**Surface energy and mean nearest-neighbour distance for films with (11-20) faces**

Each of the 18 films with (11-20) faces below appears with its surface energy and mean nearest-neighbour distance, computed with MACE-MPA-0+D3(BJ) in MACE 0.3.16.

| crystal | crystal structure | film | surface energy (J/m²) | mean nearest-neighbour distance (Å) |
|---|---|---|---|---|
| Cd2PCl(11-20) | P3m1 | 6.5 Å | 0.3 | 2.531 |
| Mg4Te3Se(11-20) | P3m1 | 9.0 Å | 0.4 | 2.661 |
| InSb(11-20) | wurtzite | 9.4 Å | 0.5 | 2.825 |
| ZnSe(11-20) | R3m | 10.0 Å | 0.5 | 2.418 |
| MgCdSeS(11-20) | P3m1 | 8.3 Å | 0.5 | 2.466 |
| GaInS3(11-20) | R3c | 9.5 Å | 0.6 | 2.334 |
| Mg3Bi2(11-20) | P-3m1 | 9.3 Å | 0.6 | 2.925 |
| In5As3P2(11-20) | R3m | 8.5 Å | 0.7 | 2.580 |
| MgS2(11-20) | R-3m | 9.8 Å | 0.9 | 2.228 |
| GaP(11-20) | wurtzite | 5.8 Å | 0.9 | 2.326 |
| InCuO2(11-20) | P6_3/mmc | 6.6 Å | 1.1 | 1.913 |
| AlInCdO4(11-20) | R3m | 5.0 Å | 1.2 | 1.957 |
| Al2CS(11-20) | P3m1 | 3.5 Å | 1.2 | 1.987 |
| LuGaO3(11-20) | R3c | 10.8 Å | 1.5 | 1.942 |
| LiTaO3(11-20) | R3c | 7.7 Å | 1.6 | 1.907 |
| InN(11-20) | wurtzite | 5.4 Å | 1.7 | 2.119 |
| GaInN2(11-20) | R-3m | 7.8 Å | 1.8 | 2.107 |
| YScInN3(11-20) | P3m1 | 5.0 Å | 2.4 | 2.160 |

Across the table, surface energy and mean nearest-neighbour distance tend to move in opposite directions: where the surface energy is higher, the mean nearest-neighbour distance is mostly smaller. For YScInN3(11-20) and InCuO2(11-20), the tendency is reversed. Although YScInN3(11-20) has the higher surface energy (2.4 J/m² against 1.1 J/m²), its mean nearest-neighbour distance of 2.160 Å is larger than that of InCuO2(11-20), 1.913 Å. For mean nearest-neighbour distance, the extremes are Mg3Bi2(11-20) with 2.925 Å and LiTaO3(11-20) with 1.907 Å.